Each row of the table belongs to one of 9 films with (11-20) faces and shows its minimum direct gap and mean nearest-neighbour distance, as SIESTA 5.4.2 calculates them with PBE+D3(BJ).

| crystal | crystal structure | film | minimum direct gap (eV) | mean nearest-neighbour distance (Å) |
|---|---|---|---|---|
| HgCdTe2(11-20) | R3m | 4.6 Å | 1.875 | 2.789 |
| LuCuIN(11-20) | P3m1 | 7.4 Å | 1.499 | 2.147 |
| ZnCdO2(11-20) | R3m | 6.7 Å | 1.054 | 1.987 |
| GaInSb2(11-20) | P3m1 | 6.7 Å | 1.016 | 2.730 |
| Al2PN(11-20) | R3m | 5.2 Å | 0.811 | 1.985 |
| RbLaCl4(11-20) | R-3m | 7.6 Å | 3.794 | 2.876 |
| AlGaSbAs(11-20) | P3m1 | 8.4 Å | 1.251 | 2.521 |
| ZnCdTe2(11-20) | R3m | 9.0 Å | 1.779 | 2.686 |
| CdHgS2(11-20) | P3m1 | 6.3 Å | 1.830 | 2.523 |

The minimum direct gap and the mean nearest-neighbour distance tend to rise together: a larger minimum direct gap usually comes with a larger mean nearest-neighbour distance. The tendency does not hold for LuCuIN(11-20) and GaInSb2(11-20). Although LuCuIN(11-20) has a larger minimum direct gap (1.499 eV against 1.016 eV), its mean nearest-neighbour distance is smaller than that of GaInSb2(11-20) (2.147 Å against 2.730 Å).